I calculated the degrees of spin polarisation near the Fermi level of 13 crystals that contain oxygen with PBE, using VASP, and the values are collected below. Only the mean atomic mass is not a calculated quantity here, since it follows from the formula.

```
crystal,degree of spin polarisation (%),mean atomic mass (u)
La2VAlO6 (P4/mmm),84.3,45
Ni2TeO (P2_1/m),4.5,65
Sc2MnBiO6 (R3),100.0,45
Gd2MnAlO6 (R-3),99.1,49
BaRu2SnO6 (P4/mmm),9.5,55
CuHgC2O6 (R-3),99.6,38
MnCrO4 (Cmmm),77.5,28
TaFeSn2O6 (P4/mmm),47.6,57
Cr2GaAuO4 (C2/m),26.4,54
Ti2BiSbO6 (Cm),60.1,52
Nd2TiAlO6 (P4/mmm),96.2,46
In2CuSnO6 (P-6m2),45.1,51
FeNi2SbO6 (R3),99.3,39
```

At the top of the range in degree of spin polarisation near the Fermi level is Sc2MnBiO6 with 100.0 %, at the bottom Ni2TeO with 4.5 %. As a tendency, the crystals whose degree of spin polarisation near the Fermi level is higher have a lower mean atomic mass. An exception to this tendency: Sc2MnBiO6 has a degree of spin polarisation near the Fermi level of 100.0 %, above the 77.5 % of MnCrO4, but its mean atomic mass (45 u) is higher than that of MnCrO4 (28 u). The 3 crystals that contain tin have a mean degree of spin polarisation near the Fermi level of 34.1 %, the others one of 74.7 %.